## Table of work function and mean nearest-neighbour distance for films with (10-10) faces that contain tin

Calculations with PBE in GPAW gave the work function and mean nearest-neighbour distance of 13 films with (10-10) faces that contain tin, which the table reports.

```
crystal            crystal structure                              film  work function (eV)  mean nearest-neighbour distance (Å)
LiAuSn(10-10)               P6_3/mmc                            12.3 Å                4.62                               2.8228
Li2ZnAu2Sn(10-10)                  –            8 Å, Zn at the surface                4.42                               2.7609
Li2MgAu2Sn(10-10)                  –            8 Å, Mg at the surface                3.98                               2.7932
Pt3SnPb2(10-10)                    –           11 Å, Sn at the surface                4.34                               2.7957
GaSn(10-10)                NiAs type                            15.3 Å                4.09                               2.8162
Rh2SnBi(10-10)                     –            7 Å, Sn at the surface                4.20                               2.6873
GeSn(10-10)                NiAs type                            10.7 Å                4.38                               2.8783
GeSnCl(10-10)                      –  8 Å, H-capped, Cl at the surface                5.89                               2.3765
Cu3Sn(10-10)                P6_3/mmc                             9.7 Å                4.32                               2.5893
CuSn(10-10)                NiAs type                             7.3 Å                4.19                               2.5815
CoSn(10-10)                   P6/mmm                            15.3 Å                4.29                               2.5782
Cu3AuSn4(10-10)                P-3m1                             7.4 Å                4.19                               2.6161
GeSnF(10-10)                       –   8 Å, H-capped, F at the surface                6.67                               2.1011
```

GeSn(10-10) shows the largest mean nearest-neighbour distance in the table, 2.8783 Å. The smallest mean nearest-neighbour distance, 2.1011 Å, belongs to GeSnF(10-10). Ordering the crystals by mean nearest-neighbour distance gives no recognisable order in the work function.